## Films that contain oxygen: calculated ionisation energy, minimum direct gap and electron affinity

Listed below are ionisation energy, minimum direct gap and electron affinity for 7 films that contain oxygen. None of the values is measured, since all come from HSE06+D3(BJ) calculations in VASP. The atomic positions and cell shapes had been optimised with PBE in advance.

| crystal | crystal structure | film | ionisation energy (eV) | minimum direct gap (eV) | electron affinity (eV) |
|---|---|---|---|---|---|
| MgPbO2(100) | P4/nmm | 9.6 Å | 5.7 | 2.347 | 3.3 |
| MgZnO2(11-20) | P3m1 | 9.9 Å | 6.9 | 3.669 | 3.2 |
| Mg3ZnO4(010) | C2/m | 7.6 Å | 5.6 | 2.740 | 2.9 |
| Al2O3(100) | C2/m | 5.8 Å | 8.3 | 5.896 | 2.4 |
| LaBO3(010) | P2_1/m | 7.7 Å | 7.3 | 5.315 | 2.0 |
| MgO(001) | rock salt | 17.0 Å | 6.4 | 4.962 | 1.4 |
| K2Si2Pb2O7(10-10) | P-3 | 5.0 Å | 5.6 | 4.352 | 1.3 |

In most cases, a larger minimum direct gap goes with a higher ionisation energy. K2Si2Pb2O7(10-10) runs against this tendency when compared with MgPbO2(100). Its minimum direct gap is larger, with 4.352 eV as opposed to 2.347 eV. Its ionisation energy, however, is lower, with 5.6 eV as opposed to 5.7 eV. A mean minimum direct gap of 3.429 eV is found for the 4 crystals that contain magnesium. The other crystals give a mean of 5.188 eV.